Comparing mean nearest-neighbour distance, effective hole mass and effective electron mass among crystals that contain oxygen

For 9 crystals that contain oxygen, the mean nearest-neighbour distance, effective hole mass and effective electron mass were computed with PBE. The program used was Quantum ESPRESSO. The table summarises the results.

| crystal | mean nearest-neighbour distance (Å) | hole mass (mₑ) | electron mass (mₑ) |
|---|---|---|---|
| BaPb3S2O10 (Cm) | 1.8136 | 2.579 | 0.86 |
| SiGeO4 (Cmmm) | 1.8238 | 1.329 | 0.33 |
| MnO2 (P4_2nm) | 1.8689 | 2.103 | 1.26 |
| LuYAl2O6 (P-3m1) | 1.9389 | 1.204 | 0.39 |
| Mg2Zn3O5 (R3m) | 1.9921 | 0.823 | 0.23 |
| ZrO2 (Pbcn) | 2.0546 | 2.488 | 1.44 |
| HfSnO4 (P-42_1m) | 2.0937 | 1.788 | 0.38 |
| Y2SeO2 (P-3m1) | 2.4256 | 0.658 | 0.64 |
| LaZnPO (P4/nmm) | 2.4376 | 0.417 | 0.25 |

The table suggests an inverse connection between effective hole mass and mean nearest-neighbour distance. Crystals with a larger effective hole mass usually show a smaller mean nearest-neighbour distance. The tendency does not hold for every pair. Compare ZrO2 and SiGeO4: ZrO2 has the larger effective hole mass (2.488 mₑ against 1.329 mₑ), while its mean nearest-neighbour distance is larger (2.0546 Å against 1.8238 Å).